Calculated change in volume per atom and distance to the site's neighbours of point defects in crystals that contain aluminium

For 6 point defects in crystals that contain aluminium, the change in volume per atom and distance to the site's neighbours were computed with EAM using LAMMPS, and the results are given in the table.

```
crystal  crystal structure                                             defect  change in volume (%)  mean distance to neighbours (Å)
MgAl7                 R-3m                         Ag-doped, cell of 32 atoms                 -1.19                           2.9624
AlAg                  P2/m                         Au-doped, cell of 32 atoms                 -0.02                           2.8630
Al                  I4/mmm                         Au-doped, cell of 36 atoms                  0.21                           2.8621
AlNiCu2               P2/m  6.25% Au, +3.6% biaxial strain in the (010) plane                  1.10                           2.6720
AlPt                 P2_13                         Ni-doped, cell of 64 atoms                 -0.36                           2.5853
AlFeCo2            Heusler                         Ni-doped, cell of 32 atoms                 -0.04                           2.5097
```

No clear relation between the distance to the site's neighbours and the change in volume per atom is apparent in this table. Values of the distance to the site's neighbours extend from 2.9624 Å in the case of Ag-doped MgAl7 to 2.5097 Å in the case of Ni-doped AlFeCo2.